### Gap between filled and empty levels and substitution energy of point defects in crystals that contain aluminium

The table below gives the gap between filled and empty levels and substitution energy of 9 point defects in crystals that contain aluminium. All values were obtained from rev-vdW-DF2 calculations carried out in VASP.

| crystal | crystal structure | defect | gap between filled and empty levels (eV) | substitution energy (eV) |
|---|---|---|---|---|
| AlSe | P-6m2 | S-doped, cell of 32 atoms | 1.18 | -0.5 |
| Mg2Al2Se5 | P-3m1 | In-doped, cell of 36 atoms | 0.94 | 1.0 |
| AlB3N4 | Pm | Hg-doped, cell of 32 atoms | 0.22 | 6.5 |
| CrAlCl2O2 | Pmm2 | Co-doped, cell of 24 atoms | 0.16 | 2.4 |
| AlClO | Pmmn | P-doped, cell of 24 atoms | 0.12 | 9.0 |
| ScAlSe3 | P3m1 | Sn-doped, cell of 35 atoms | 0.02 | 2.0 |
| AlGe2SbTe5 | P3m1 | Bi-doped, cell of 36 atoms | 0.00 | 1.0 |
| Al8Se7S | Pm | Sb-doped, cell of 32 atoms | 0.00 | 2.7 |
| AlBN2 | Cm | O-doped, cell of 36 atoms | 0.00 | -2.2 |

No clear relationship between the gap between filled and empty levels and the substitution energy is apparent in this table. All defects are treated in the neutral charge state, with the elemental phases as the reservoirs for added or removed atoms.